# Computed mean nearest-neighbour distance, elastic constant C13 and Young's modulus of selected crystals that contain barium

We report calculated mean nearest-neighbour distance, elastic constant C13 and Young's modulus for 10 crystals that contain barium. Calculations used CHGNet 0.3.0 in the chgnet package. Mean atomic mass is determined by the formula and was not computed.

| crystal | mean nearest-neighbour distance (Å) | mean atomic mass (u) | C13 (GPa) | Young's modulus (GPa) |
|---|---|---|---|---|
| BaSnSO2 (P4/mmm) | 2.394 | 64 | 55 | 99 |
| BaHfSO2 (P4/mmm) | 2.387 | 76 | 39 | 122 |
| Ba2NbBiO6 (P4/mmm) | 2.281 | 67 | 62 | 98 |
| Ba2ZrO4 (I4/mmm) | 2.280 | 61 | 64 | 116 |
| Ba2HfO4 (I4/mmm) | 2.270 | 74 | 68 | 119 |
| Ba2SnO4 (I4/mmm) | 2.261 | 65 | 66 | 104 |
| Ba2TiO4 (I4/mmm) | 2.239 | 55 | 60 | 112 |
| Ba2VBiO6 (P4/mmm) | 2.193 | 63 | 46 | 131 |
| Ba2VNiO6 (P4/mmm) | 2.102 | 48 | 88 | 133 |
| BaZrFe2O6 (R3) | 2.075 | 44 | 65 | 93 |

The Young's modulus of Ba2VNiO6, 133 GPa, is the maximum of the set. The minimum, 93 GPa, belongs to BaZrFe2O6. No correlation between Young's modulus and mean nearest-neighbour distance can be identified from these values. Along the series Ba2TiO4 112 GPa, Ba2ZrO4 116 GPa, Ba2HfO4 119 GPa, the Young's modulus increases at each step down the group.